Calculations with r2SCAN in VASP 6.6.1 gave the density, volume per atom, formation energy and density of states near the Fermi level shown here. The table contains 10 crystals of space group P4/mmm.

<table>
<tr><th>crystal</th><th>density (g/cm³)</th><th>volume per atom (Å³)</th><th>formation energy (eV/atom)</th><th>DOS within 0.2 eV of the Fermi level (states/eV per atom)</th></tr>
<tr><td>Ta2CN</td><td>14.8</td><td>10.91</td><td>-0.86</td><td>0.36</td></tr>
<tr><td>Ba2HfRuO6</td><td>7.9</td><td>13.71</td><td>-2.90</td><td>0.19</td></tr>
<tr><td>Ti2TaRu4W</td><td>12.0</td><td>14.93</td><td>-0.40</td><td>1.15</td></tr>
<tr><td>Ba2TaSbO6</td><td>7.4</td><td>15.08</td><td>-2.71</td><td>0.11</td></tr>
<tr><td>Al5Pt</td><td>5.9</td><td>15.45</td><td>-0.33</td><td>0.36</td></tr>
<tr><td>Li2InPTe</td><td>4.4</td><td>21.77</td><td>-0.59</td><td>0.24</td></tr>
<tr><td>CdSnS2</td><td>5.5</td><td>22.21</td><td>-0.54</td><td>0.15</td></tr>
<tr><td>PbP</td><td>7.9</td><td>25.07</td><td>0.60</td><td>0.51</td></tr>
<tr><td>CaIn2Sn</td><td>6.2</td><td>26.15</td><td>-0.40</td><td>0.46</td></tr>
<tr><td>RbSr3AsSe2</td><td>3.7</td><td>37.13</td><td>-1.52</td><td>0.19</td></tr>
</table>

As a rule, a higher density comes with a smaller volume per atom. The trend is clear but not strict. PbP and Al5Pt go against this tendency. PbP has the higher density of the two (7.9 g/cm³ against 5.9 g/cm³). Yet its volume per atom is larger (25.07 Å³ against 15.45 Å³). Why is PbP denser than Al5Pt? Its atoms are heavier on average, 119.09 u against 55.00 u. The larger volume per atom of PbP does not offset this. Density is mass over volume, so this is the entire reason. The comparison of CaIn2Sn with Li2InPTe gives another counterexample. For density, the values are 6.2 g/cm³ for CaIn2Sn and 4.4 g/cm³ for Li2InPTe, so the density of CaIn2Sn is higher. For volume per atom, the values are 26.15 Å³ for CaIn2Sn and 21.77 Å³ for Li2InPTe, so the volume per atom of CaIn2Sn is larger. CaIn2Sn is denser than Li2InPTe. Its volume per atom is larger. Its atoms weigh 97.11 u on average, those of Li2InPTe only 57.45 u. That difference in mass explains the density fully. The largest volume per atom in the table belongs to RbSr3AsSe2, at 37.13 Å³. The smallest belongs to Ta2CN, at 10.91 Å³. Calculations of this kind do not show whether all of these crystals can be made. Some of them exist only on paper.